We start from a table of 8 crystals of space group P6_3/mmc. The columns give the volume per atom and density, which were obtained from PBE calculations run in VASP 6.6.1. Note the difference in kind here: the mean atomic mass comes from the formula alone, not from the calculations.

| crystal | mean atomic mass (u) | volume per atom (Å³) | density (g/cm³) |
|---|---|---|---|
| NaH3 | 6.50 | 9.3 | 1.17 |
| VRhBr2 | 78.41 | 17.6 | 7.40 |
| Al2Cu | 39.17 | 14.8 | 4.40 |
| PrBe3Si | 39.21 | 20.6 | 3.15 |
| Zn3F | 53.78 | 15.9 | 5.63 |
| Ce | 140.12 | 27.0 | 8.62 |
| Al2SiF2 | 24.01 | 13.7 | 2.90 |
| SiF5 | 20.51 | 16.0 | 2.13 |

Comparing the columns, crystals with a higher mean atomic mass mostly have a larger volume per atom as well. An exception appears with Al2Cu and SiF5. Although Al2Cu has the higher mean atomic mass (39.17 u against 20.51 u), its volume per atom of 14.8 Å³ is smaller than the 16.0 Å³ of SiF5. The largest volume per atom in the table belongs to Ce (27.0 Å³). The smallest belongs to NaH3 (9.3 Å³).